## Crystals that contain oxygen compared by band gaps

Computed with PBE (SIESTA): band gaps for 11 crystals that contain oxygen. Relaxation was done separately, with PBEsol. Mean atomic mass comes straight from the formula, not from the calculations.

```
crystal	band gap (eV)	mean atomic mass (u)
MgCO3 (R-3c)	5.0	16.9
Mg2TiSiO6 (R3)	3.4	22.1
Ca2VMnO6 (P4/mmm)	0.0	28.2
Zn3CuO4 (P3m1)	0.0	40.5
Cr3O (P-31c)	0.0	43.0
LiTaO3 (Cmcm)	3.6	47.2
Ba2Na3LaO6 (P4/mmm)	0.0	48.2
HfSn3O8 (Amm2)	1.6	55.2
BaSrHfNbO6 (F-43m)	0.0	59.2
HfSnO4 (Cmmm)	2.2	60.2
BaSnO3 (cubic perovskite)	0.6	60.8
```

BaSrHfNbO6 and HfSnO4 have nearly the same mean atomic mass (59.2 u, 60.2 u) but clearly different band gap: 0.0 eV vs 2.2 eV. I see no consistent link between the mean atomic mass and the band gap in these data. The 3 crystals that contain barium have a mean band gap of 0.2 eV, the others 2.0 eV.

PBE usually underestimates band gaps compared with measurement.